# Table of lattice parameter a and band gap for crystals of space group C222 that contain tin

The following table contains the lattice parameter a and band gap of 12 crystals of space group C222 that contain tin. None of the values are measured. They were obtained from calculations with PBE in CP2K 2026.2.

| crystal | a (Å) | band gap (eV) |
|---|---|---|
| PdPtSn8 | 6.58 | 0.0 |
| Sn2Se6C | 6.64 | 0.0 |
| AuPtSn8 | 6.67 | 0.0 |
| Sn2Te6C | 7.14 | 0.0 |
| AuPdSn8 | 6.62 | 0.0 |
| HfGe2SnO8 | 5.52 | 1.6 |
| Ge2SnO6 | 5.53 | 2.2 |
| TiSn2O6 | 6.01 | 2.9 |
| Si2SnO6 | 5.23 | 3.2 |
| Ti2SnO6 | 5.79 | 3.5 |
| Si4GeSnO12 | 5.20 | 3.5 |
| Zr2HfSnO8 | 5.68 | 3.7 |

The largest lattice parameter a in the table belongs to Sn2Te6C (7.14 Å), while Si4GeSnO12 has the smallest (5.20 Å). As a rule, though not without exceptions, the crystals whose band gap is larger are those whose lattice parameter a is smaller. The comparison of Ti2SnO6 with HfGe2SnO8 runs against this pattern. Although Ti2SnO6 has a larger band gap (3.5 eV versus 1.6 eV), its lattice parameter a of 5.79 Å is larger than that of HfGe2SnO8 (5.52 Å). Zr2HfSnO8 also departs from the tendency. Its band gap of 3.7 eV is larger than the 3.2 eV of Si2SnO6, yet its lattice parameter a, 5.68 Å, is larger than that of Si2SnO6, which is 5.23 Å. Grouping the table shows a difference in lattice parameter a: a mean of 5.57 Å for the 7 crystals that contain oxygen, and 6.73 Å for the rest.